The table below gives calculated values of the Drude plasma energy and formation energy for 6 crystals of space group Pmmn. All calculations used r2SCAN as implemented in the unnamed code.

```
crystal,Drude plasma energy (eV),formation energy (eV/atom)
AlCu,6.61,-0.1614
OsB2,4.60,-0.2323
CuPt,5.66,-0.1136
CuIr,5.33,0.1072
OsC2,4.98,0.9397
CuRh,5.15,0.0624
```

No clear relation between Drude plasma energy and formation energy is apparent in this table. The formation energy ranges from −0.2323 eV/atom for OsB2 to 0.9397 eV/atom for OsC2.